Volume per atom and formation energy calculated for crystals of space group Cm

For 8 crystals of space group Cm we have calculated the volume per atom and formation energy with LDA, using VASP, and the results are collected in the following table. The mean atomic mass in the table is not a result of the calculations. It follows directly from the formula.

```
crystal,mean atomic mass (u),volume per atom (Å³),formation energy (eV/atom)
Fe5Co3B4,41.6,8.259,-0.3959
Al3B3P2N4,19.3,11.778,-0.6540
Sc2TiSiO7,25.3,11.914,-3.6068
Al4CoNi3Si4,37.9,13.436,-0.5511
Y2HfSiO7,45.1,13.989,-3.7304
HfTi7Si8,46.1,14.516,-0.8529
SbAs5Te5Se4,96.7,25.591,-0.0476
AlIn3As4,83.9,26.103,-0.2504
```

- Of all the crystals in the table, AlIn3As4 has the largest volume per atom, 26.103 Å³, and Fe5Co3B4 the smallest, 8.259 Å³.
- As a broad tendency, the crystals with the higher mean atomic mass are also those with the larger volume per atom, but the tendency admits exceptions.
- One departure from the rule is found in Fe5Co3B4, whose mean atomic mass of 41.6 u is higher than the 25.3 u of Sc2TiSiO7, while its volume per atom of 8.259 Å³ is smaller than the 11.914 Å³ of Sc2TiSiO7.